# Data for crystals of space group P3: calculated density, mean nearest-neighbour distance and effective electron mass

We calculated the density, mean nearest-neighbour distance and effective electron mass of 11 crystals of space group P3 with r2SCAN. The calculations were run in VASP, and the results are collected in the table below. The mean atomic mass is not a result of the calculations. It follows directly from the chemical formula.

```
crystal           density (g/cm³)  mean atomic mass (u)  mean nearest-neighbour distance (Å)  electron mass (mₑ)
Si3GeO8                       2.4                    24                                 1.62                0.61
Si2GePbO8                     3.5                    39                                 1.66                0.87
Ba2SrSi6N2O12                 4.0                    33                                 1.77                0.51
Si2Sb3AsO14                   4.2                    36                                 1.77                0.48
SiSn3O8                       3.3                    43                                 1.80                0.50
Sc3Al3Ga2In3BN12              4.9                    37                                 1.91                0.25
Sc3Al3GaIn4BN12               5.1                    38                                 1.92                0.22
AlGa4InN6                     5.9                    42                                 1.94                0.19
KNaTeO3                       3.7                    40                                 2.09                1.38
ZnSiCl6                       2.9                    38                                 2.20                1.43
La6Ag2SiGeS14                 4.8                    67                                 2.45                1.02
```

Of the crystals listed, ZnSiCl6 has the largest effective electron mass, at 1.43 mₑ, and AlGa4InN6 has the smallest effective electron mass, at 0.19 mₑ. The effective electron mass and the density tend to run in opposite directions here. Where the effective electron mass is larger, the density is mostly lower. Compare La6Ag2SiGeS14 with SiSn3O8: the effective electron mass of La6Ag2SiGeS14 is larger (1.02 mₑ against 0.50 mₑ), while its density is higher (4.8 g/cm³ against 3.3 g/cm³). This runs against the tendency. Averaged over the 3 crystals that contain indium, the effective electron mass is 0.22 mₑ, compared with 0.85 mₑ for the rest.